**Density and mean nearest-neighbour distance across a set of crystals of space group P6_3/mmc that contain sulfur**

Calculated values of density and mean nearest-neighbour distance for 11 crystals of space group P6_3/mmc that contain sulfur are collected in the table. The calculations used r2SCAN in GPAW 26.7.0. Only the formula is needed for the mean atomic mass, so this column is not a calculated result.

| crystal | density (g/cm³) | mean atomic mass (u) | mean nearest-neighbour distance (Å) |
|---|---|---|---|
| Zr2CS | 6.080 | 56.6 | 2.416 |
| NaLiS | 1.939 | 20.7 | 2.580 |
| BaTiS3 | 3.995 | 56.3 | 2.623 |
| AlTlS2 | 5.908 | 73.9 | 2.632 |
| NaAuS | 6.679 | 84.0 | 2.694 |
| KLiS | 1.901 | 26.0 | 2.716 |
| PbSbS2 | 5.979 | 98.3 | 2.763 |
| CsLiS | 3.405 | 57.3 | 2.853 |
| PbS | 6.150 | 119.6 | 2.881 |
| KS | 1.460 | 35.6 | 3.136 |
| Cs3AuS | 4.058 | 125.6 | 3.438 |

Looking at the density alone, the range runs from 1.460 g/cm³ for KS to 6.679 g/cm³ for NaAuS. Crystals with a higher density mostly have a higher mean atomic mass as well, though not without exceptions. Compare Zr2CS with Cs3AuS: Zr2CS has the higher density, 6.080 g/cm³ against 4.058 g/cm³, and still its mean atomic mass (56.6 u) is lower than that of Cs3AuS (125.6 u). The volume per atom explains it. For Cs3AuS it is 51.4 Å³, for Zr2CS only 15.5 Å³. With density given by mean atomic mass over volume per atom, the extra room in Cs3AuS makes it the less dense crystal even though its atoms are heavier. For Zr2CS and PbS, similar values of density, 6.080 g/cm³ and 6.150 g/cm³, come with distinct values of mean atomic mass, 56.6 u and 119.6 u.